### Crystals that contain sulfur compared by mean nearest-neighbour distance and maximum zone-centre phonon frequency without LO shift

This table gives mean nearest-neighbour distance and maximum zone-centre phonon frequency without LO shift for 7 crystals that contain sulfur. None of these values are measured. They come from PBEsol calculations carried out in the unnamed plane-wave code.

| crystal | structure | mean nearest-neighbour distance (Å) | max. phonon at Γ, no LO shift (cm⁻¹) |
|---|---|---|---|
| Zn3CdSO3 | Pm | 2.0263 | 531.12 |
| Co3S4 | Fd-3m | 2.1287 | 441.10 |
| Al2Cu2TeS3 | C2 | 2.3126 | 420.62 |
| CoS | NiAs type | 2.2848 | 318.48 |
| Zn2Sn3S5 | I4/mmm | 2.5004 | 291.05 |
| ZnHgSeS | Pmm2 | 2.4218 | 270.13 |
| Sn3SeS2 | Immm | 2.8759 | 194.85 |

Looking at the mean nearest-neighbour distance column, the largest value is 2.8759 Å for Sn3SeS2 and the smallest is 2.0263 Å for Zn3CdSO3. Crystals with a higher maximum zone-centre phonon frequency without LO shift mostly have a smaller mean nearest-neighbour distance, though this is a tendency and not a strict rule. The trend does not hold for Al2Cu2TeS3 and CoS. The maximum zone-centre phonon frequency without LO shift is 420.62 cm⁻¹ for Al2Cu2TeS3 and 318.48 cm⁻¹ for CoS, while the mean nearest-neighbour distance is 2.3126 Å and 2.2848 Å respectively, so the mean nearest-neighbour distance of Al2Cu2TeS3 is larger.